Each of the 8 point defects in crystals that contain copper in this table comes with its maximum gap near the Fermi level and defect formation energy, as calculated with r2SCAN in the unnamed plane-wave code.

```
crystal      crystal structure                                      defect  max. gap near the Fermi level (eV)  defect formation energy (eV)
GaInCu2O4                P-3m1         Ga-on-Cu antisite, cell of 32 atoms                               0.546                         0.185
Cu3AgO2                   R-3m         Ag-on-Cu antisite, cell of 24 atoms                               0.906                         0.655
Cd3Cu2Sn3O8                 C2  Sn vacancy (site 1 of 2), cell of 31 atoms                               0.512                         0.907
GaCuO2                P6_3/mmc                Cu vacancy, cell of 31 atoms                               1.396                         1.171
AlGaCu2Se4                 I-4         Cu-on-Al antisite, cell of 40 atoms                               0.936                         2.169
Na2Cu2TeO6                C2/m                Cu vacancy, cell of 32 atoms                               0.936                         2.524
CsCuC2                P4_2/mmc                 C vacancy, cell of 31 atoms                               1.479                         3.907
TaCu3Se4                 P-43m         Cu-on-Ta antisite, cell of 32 atoms                               1.231                         4.296
```

Look down the table and a trend appears: crystals whose defect formation energy is higher usually have a maximum gap near the Fermi level that is larger. The trend does not hold for the Cu vacancy in Na2Cu2TeO6 and the Cu vacancy in GaCuO2. With 2.524 eV against 1.171 eV, the Cu vacancy in Na2Cu2TeO6 is the one whose defect formation energy is higher, but its maximum gap near the Fermi level is smaller (0.936 eV against 1.396 eV). The 5 crystals that contain oxygen have a mean defect formation energy of 1.088 eV, compared with 3.457 eV for the rest. For these defects, which are neutral, the energies are given for atoms exchanged with the pure elements.